## Results for crystals that contain oxygen: band gap and effective electron mass

My calculations with MS2 in VASP 6.6.1 gave the band gap and effective electron mass of the 13 crystals that contain oxygen shown in the table. For the geometry of each crystal I used structures relaxed earlier with r2SCAN. I added the mean atomic mass for comparison. It is taken from the formula and is not an output of the calculations.

| crystal | structure | mean atomic mass (u) | band gap (eV) | electron mass (mₑ) |
|---|---|---|---|---|
| Lu2Si2O7 | Fd-3m | 47.1 | 5.4 | 1.2 |
| Y2O3 | R-3c | 45.2 | 4.7 | 0.5 |
| NaLaHfSnO6 | I-4 | 55.5 | 4.5 | 0.6 |
| BaSrHf2O6 | Imm2 | 67.8 | 4.1 | 0.6 |
| Sr2ZrPbO6 | Fm-3m | 57.0 | 3.0 | 0.4 |
| YTaO4 | P2_1/c | 55.6 | 2.9 | 0.6 |
| Sr2HfPbO6 | Fm-3m | 65.7 | 2.9 | 0.3 |
| InNO4 | P3_121 | 32.1 | 2.2 | 0.3 |
| RbSn2Sb3O12 | R-3 | 48.9 | 2.2 | 0.4 |
| Sn2OF2 | P4_2/nmc | 58.3 | 2.1 | 0.5 |
| TaNb2VO10 | Pm | 41.3 | 2.0 | 1.8 |
| In2O3 | R-3c | 55.5 | 1.4 | 0.2 |
| RuGe3O8 | Immm | 37.2 | 0.6 | 2.1 |

At the top of the range for band gap is Lu2Si2O7 with 5.4 eV, and at the bottom is RuGe3O8 with 0.6 eV. Comparing the mean atomic mass with the band gap, I did not see a consistent pattern in these crystals.